# Density of states near the Fermi level and mean nearest-neighbour distance of films that contain niobium: calculated values

For each of 18 films that contain niobium, the density of states near the Fermi level and mean nearest-neighbour distance were calculated with r2SCAN using the unnamed plane-wave code and are given in the table below.

```
crystal          crystal structure    film  DOS within 0.2 eV of the Fermi level (states/eV per atom)  mean nearest-neighbour distance (Å)
Nb8In(110)                  I4/mmm  20.8 Å                                                        1.1                               2.8115
Nb2W(001)                   I4/mmm   9.7 Å                                                        1.2                               2.7447
NbAl5(10-10)                P6_322   8.7 Å                                                        0.5                               2.7086
NbSi2(100)                  I4/mmm   8.2 Å                                                        0.5                               2.5754
Nb2Al3Cu(10-10)           P6_3/mmc   4.4 Å                                                        0.8                               2.5565
ScNbSi2(010)                Pmc2_1  15.6 Å                                                        0.5                               2.5257
TaNbAsP(100)                  Imm2  10.1 Å                                                        0.5                               2.4991
TiNbSiGe(010)                   Cm   5.4 Å                                                        0.6                               2.4828
NbS(10-10)               NiAs type  11.3 Å                                                        0.6                               2.4506
TiNbSi4(110)                  F222   6.2 Å                                                        0.5                               2.4358
ZrNb3C4(11-20)                R-3m   4.8 Å                                                        0.5                               2.1791
HfTaNbC3(110)                 I4mm   9.0 Å                                                        0.2                               2.1627
TaNb2N3(010)                  Amm2   8.9 Å                                                        0.5                               2.1521
HfTa2NbC4(010)                C2/m   6.3 Å                                                        0.4                               2.1113
NbMoN2(11-20)                P-6m2   8.7 Å                                                        0.4                               2.1105
NbO(110)                     Pm-3m  16.8 Å                                                        0.4                               2.0821
YNbN2(11-20)              P6_3/mmc   4.7 Å                                                        0.4                               2.0488
TiNbO4(100)                  I-4m2   3.9 Å                                                        0.4                               1.8704
```

Most crystals with a higher density of states near the Fermi level also show a larger mean nearest-neighbour distance. The tendency does not hold for TiNbSiGe(010) and NbAl5(10-10). Although TiNbSiGe(010) has the higher density of states near the Fermi level, 0.6 states/eV per atom against 0.5 states/eV per atom, its mean nearest-neighbour distance of 2.4828 Å is smaller than the 2.7086 Å of NbAl5(10-10). Likewise, NbS(10-10) and NbSi2(100) do not follow the tendency: although the density of states near the Fermi level of NbS(10-10) (0.6 states/eV per atom) is higher than that of NbSi2(100) (0.5 states/eV per atom), the mean nearest-neighbour distance of NbS(10-10) (2.4506 Å) is smaller than that of NbSi2(100) (2.5754 Å). Nb8In(110) has the largest mean nearest-neighbour distance in the table, 2.8115 Å, and TiNbO4(100) the smallest, 1.8704 Å.